## Calculated band gap and effective electron mass of crystals that contain oxygen

For 14 crystals that contain oxygen, I computed the band gap and effective electron mass with VASP at the r2SCAN+D3(BJ) level, and the results are collected in the following table. I took the structures from an earlier relaxation with PBE. The mean atomic mass in the table is not a result of the calculations but follows from the chemical formula.

| crystal | band gap (eV) | electron mass (mₑ) | mean atomic mass (u) |
|---|---|---|---|
| Bi2SeO2 (I4/mmm) | 0.74 | 0.179 | 105.8 |
| KLaSn2O6 (P4/mmm) | 1.73 | 0.216 | 51.1 |
| RbAu3O2 (P-3m1) | 2.10 | 1.214 | 118.1 |
| ZnCdGe2O6 (R3) | 2.30 | 0.219 | 41.9 |
| RbLi3O2 (P-3m1) | 2.30 | 0.530 | 23.0 |
| AlGaIn2O6 (R3) | 2.56 | 0.242 | 42.2 |
| MgGeO3 (C2/m) | 3.33 | 0.359 | 29.0 |
| GeO2 (I4/mmm) | 3.41 | 0.355 | 34.9 |
| SiGe2SnO8 (P1) | 3.53 | 0.540 | 35.0 |
| AlGa3O6 (R3) | 3.69 | 0.277 | 33.2 |
| La2O3 (P-3m1) | 4.24 | 1.320 | 65.2 |
| MgSiO3 (C2/m) | 5.20 | 0.428 | 20.1 |
| SiO2 (I-4) | 6.29 | 0.570 | 20.0 |
| CO2 (I-4m2) | 8.33 | 1.302 | 14.7 |

- The band gap ranges from 0.74 eV for Bi2SeO2 to 8.33 eV for CO2.
- A larger band gap usually goes with a lower mean atomic mass in this table.
- The tendency does not hold for La2O3 and RbLi3O2. The band gap is 4.24 eV for La2O3 and 2.30 eV for RbLi3O2, so it is larger for La2O3, whereas the mean atomic mass of La2O3 (65.2 u) is higher than that of RbLi3O2 (23.0 u).
- Of the crystals in the table, 3 contain silicon. Their mean band gap is 5.01 eV, compared with 3.16 eV for the remaining ones.